**Crystals of two elements: minimum direct gaps**

Calculated values (TASK, GPAW 26.7.0) of the minimum direct gaps are tabulated for 8 crystals of two elements. The calculations used structures previously relaxed with PBEsol. The mean atomic mass is not a calculated result. It follows from the formula.

```
crystal,structure,mean atomic mass (u),minimum direct gap (eV)
Al2O3,R-3c,20.4,8.586
BaO,zinc blende,76.7,5.819
SnO2,I4_1/amd,50.2,3.662
CsAu,CsCl type,164.9,2.660
SnO2,rutile,50.2,2.608
Si5Ge,P3m1,35.5,2.248
FeSe2,Pnnm,71.3,1.321
NbN,I4_1md,53.5,0.973
```

Al2O3 has the largest minimum direct gap (8.586 eV) and NbN the smallest minimum direct gap (0.973 eV). Sorting by the minimum direct gap gives no clear ordering of the mean atomic mass. The 4 crystals that contain oxygen have a mean minimum direct gap of 5.169 eV, the others one of 1.800 eV.